Results for films that contain aluminium: electron affinity, ionisation energy, band gap and mean nearest-neighbour distance

The table below lists the electron affinity, ionisation energy, band gap and mean nearest-neighbour distance of 6 films that contain aluminium. All values were calculated with PBEsol in Quantum ESPRESSO 7.5.

```
crystal	crystal structure	film	electron affinity (eV)	ionisation energy (eV)	band gap (eV)	mean nearest-neighbour distance (Å)
Al5B2N7(110)	–	11 Å, B at the surface	5.3	6.49	1.211	1.74
Al2GaInN4(010)	Cm	6.4 Å	4.1	5.67	1.604	1.87
AlInO3(11-20)	R3c	5.2 Å	4.8	6.48	1.673	1.91
Al3B5As2N10(11-20)	–	7 Å, As at the surface	3.6	5.61	2.008	1.61
AlGaO3(11-20)	R-3	4.9 Å	4.7	6.81	2.151	1.84
AlN(110)	–	11 Å, Al at the surface	3.1	5.63	2.569	1.86
```

As a rule, though with some deviations, the crystals whose electron affinity is larger are those whose band gap is smaller. One deviation concerns AlInO3(11-20) and Al2GaInN4(010). The electron affinity is larger for AlInO3(11-20), at 4.8 eV against 4.1 eV, but the band gap of AlInO3(11-20), 1.673 eV, is larger than that of Al2GaInN4(010), 1.604 eV.